Calculations with PBE in the unnamed plane-wave code gave the elastic constant C12 and volume per atom shown here for 20 crystals of three elements.

| crystal | C12 (GPa) | volume per atom (Å³) |
|---|---|---|
| Pb6TeSe5 (P3m1) | 44 | 37.911 |
| GaInS3 (P6_3/mmc) | 72 | 21.828 |
| Pd2BiAs (P-6m2) | 97 | 20.629 |
| GeSn3C2 (I-4m2) | 54 | 20.334 |
| BeSnP2 (I-42d) | 49 | 20.122 |
| LaZn3Si2 (P6/mmm) | 48 | 18.474 |
| Sc3InN (Pm-3m) | 53 | 17.860 |
| MgAgP (P-62m) | 72 | 17.758 |
| TaFeSb (half-Heusler) | 100 | 17.594 |
| LiZnP (half-Heusler) | 33 | 15.820 |
| Ga2In3N5 (R3m) | 89 | 14.335 |
| InNiCu2 (F-43m) | 126 | 13.911 |
| Ga3InN4 (P3m1) | 100 | 12.795 |
| CdCO3 (R-3c) | 84 | 12.000 |
| ZnCuO2 (P3m1) | 114 | 11.992 |
| ZnFe2Co (P4/mmm) | 151 | 11.988 |
| Ta2WN3 (P-62m) | 256 | 11.363 |
| Nb3CN2 (P-6m2) | 196 | 11.137 |
| HfGeO4 (I4_1/a) | 163 | 10.644 |
| VBO3 (R-3c) | 148 | 9.101 |

Across the table, the elastic constant C12 ranges from 33 GPa for LiZnP to 256 GPa for Ta2WN3. Where the volume per atom is larger, the elastic constant C12 is mostly lower. Against the trend, Pd2BiAs, although its volume per atom (20.629 Å³) is larger than that of LiZnP (15.820 Å³), has an elastic constant C12 of 97 GPa, which is higher than the 33 GPa of LiZnP. Likewise, GaInS3 has a larger volume per atom than LaZn3Si2 (21.828 Å³ and 18.474 Å³), but a higher elastic constant C12 (72 GPa and 48 GPa). Mean elastic constant C12: 51 GPa for the 3 crystals that contain phosphorus, 111 GPa for the rest.